The table lists the lattice parameter a, minimum optical phonon frequency and Fermi velocity of 9 crystals with the antifluorite structure, calculated with LDA in SIESTA.

```
crystal,a (Å),min. optical phonon at Γ (cm⁻¹),mean Fermi velocity (×10⁵ m/s)
Cu2O,5.005,-294.13,1.17
In2Pt,6.337,143.73,11.59
Zn2Si,5.748,155.22,10.64
Pt2Si,5.646,167.30,5.12
Ga2Pd,5.858,168.41,11.10
Mg2Pd,6.189,194.87,10.60
Pd2Si,5.611,199.88,5.76
Mg2Ni,5.986,209.17,8.07
Al2Cu,5.692,272.97,11.48
```

Al2Cu tops the table in minimum optical phonon frequency with 272.97 cm⁻¹. Cu2O sits at the bottom with -294.13 cm⁻¹. The Fermi velocity gives no useful indication of the minimum optical phonon frequency here.

Read negative entries in this phonon table as imaginary frequencies. Where one appears, the structure does not hold as a stable form.